Mean nearest-neighbour distance and density of crystals that contain titanium: calculated values

This table contains 16 crystals that contain titanium. Their mean nearest-neighbour distance and density were computed in Quantum ESPRESSO with PBE.

\begin{tabular}{lrrr}
\hline
crystal & structure & mean nearest-neighbour distance (Å) & density (g/cm³) \\
\hline
Lu4TiSe4O4 & C2/m & 2.298 & 8.0 \\
MgTiO3 & R-3 & 1.912 & 3.8 \\
SrCaZrTiO6 & I-4 & 2.100 & 4.7 \\
TiNi & WC type & 2.597 & 6.4 \\
Hf3TiO8 & I-42m & 1.983 & 8.9 \\
TiAl & WC type & 2.857 & 3.7 \\
Hf3Ti5N8 & P4/mmm & 2.157 & 8.7 \\
Li2TiWO6 & R3 & 1.889 & 5.5 \\
TiGeN2 & R-3m & 2.175 & 5.6 \\
CaLiTiH6 & F-43m & 1.935 & 1.6 \\
TiH2 & I4/mmm & 1.915 & 3.8 \\
TiAl2 & P-3m1 & 2.839 & 3.4 \\
Hf2TiN2 & R3m & 2.222 & 10.9 \\
TiAlPtW & P4mm & 2.705 & 12.1 \\
TiZnBi2O6 & P4mm & 1.978 & 7.4 \\
BaTiB2O6 & R-3 & 1.577 & 4.1 \\
\hline
\end{tabular}

The density ranges from 1.6 g/cm³ for CaLiTiH6 to 12.1 g/cm³ for TiAlPtW. The mean nearest-neighbour distance does not follow the density in any clear way here. The mean density is 9.5 g/cm³ for the 3 crystals that contain hafnium and 5.4 g/cm³ for all others.